### Table of defect formation energy and gap between filled and empty levels for point defects in crystals that contain sulfur

Below are defect formation energy and gap between filled and empty levels for 9 point defects in crystals that contain sulfur. They come from calculations with PBE+D3(BJ), carried out in GPAW 26.7.0.

```
crystal,crystal structure,defect,defect formation energy (eV),gap between filled and empty levels (eV)
NbS2Cl2,C2/m,"S vacancy (site 2 of 2), cell of 29 atoms",0.84,1.263
HfS2,CdI2 type,"Hf vacancy, +1.5% biaxial strain in the (0001) plane, cell of 26 atoms",7.25,1.158
Sn2SeS3,C2/m,"S-on-Sn antisite (site 3 of 3), cell of 24 atoms",2.89,0.712
Sn4Se3S5,P3m1,"S vacancy (site 1 of 5), cell of 35 atoms",1.64,0.613
SnSeS,P3m1,"S-on-Se antisite (site 2 of 2), cell of 24 atoms",-0.28,0.457
W4SeS7,Pm,"S vacancy (site 1 of 7), cell of 23 atoms",3.57,0.339
W3MoSe4S4,Pm,"Se vacancy (site 1 of 4), cell of 23 atoms",2.94,0.080
HfSeS,P3m1,"Cu interstitial, cell of 37 atoms",0.39,0.000
TiSnSeS3,P3m1,"Se-on-Sn antisite, cell of 24 atoms",2.03,0.000
```

The S-on-Sn antisite in Sn2SeS3 and the Se vacancy in W3MoSe4S4 are almost equal in defect formation energy, at 2.89 eV and 2.94 eV, but clearly apart in gap between filled and empty levels, at 0.712 eV and 0.080 eV. Across these crystals, the gap between filled and empty levels does not follow the defect formation energy in any obvious way.

For the defect energies, the defects are neutral and the pure elements serve as the source and sink of atoms.